Results for point defects in crystals that contain magnesium: change in volume per atom, distance to the site's neighbours and maximum gap near the Fermi level

This table gives calculated values of the change in volume per atom, distance to the site's neighbours and maximum gap near the Fermi level for 6 point defects in crystals that contain magnesium. The calculations used HSE06 and were carried out in the unnamed plane-wave code.

| crystal | crystal structure | defect | change in volume (%) | mean distance to neighbours (Å) | max. gap near the Fermi level (eV) |
|---|---|---|---|---|---|
| Mg3Pb4Se4S3 | R3m | 25% Sn | -0.960 | 2.974 | 0.594 |
| MgCN2 | P6_3/mmc | 12.5% B | 0.316 | 1.321 | 4.361 |
| Mg3Nb6O11 | P-3m1 | As-doped, cell of 40 atoms | 3.506 | 2.494 | 0.298 |
| Mg2AlAgS4 | I-42m | Zn-doped, cell of 40 atoms | -0.665 | 2.371 | 3.486 |
| MgCd5S6 | P3m1 | Te-doped, cell of 36 atoms | 1.869 | 2.778 | 2.037 |
| MgO | rock salt | 12.5% Nb | 5.027 | 2.217 | 3.993 |

As a rule, though with some deviations, the crystals whose maximum gap near the Fermi level is larger are those whose distance to the site's neighbours is smaller. Mg3Pb4Se4S3 with 25% Sn and As-doped Mg3Nb6O11 do not follow the tendency. The maximum gap near the Fermi level is 0.594 eV for Mg3Pb4Se4S3 with 25% Sn and 0.298 eV for As-doped Mg3Nb6O11, so larger for Mg3Pb4Se4S3 with 25% Sn, while the distance to the site's neighbours of Mg3Pb4Se4S3 with 25% Sn (2.974 Å) is larger than that of As-doped Mg3Nb6O11 (2.494 Å). Taken as a group, the 3 crystals that contain sulfur reach a mean distance to the site's neighbours of 2.708 Å. The mean for the rest of the table is 2.011 Å. Among the crystals in the table, Mg3Pb4Se4S3 with 25% Sn has the largest distance to the site's neighbours, at 2.974 Å, and MgCN2 with 12.5% B has the smallest distance to the site's neighbours, at 1.321 Å.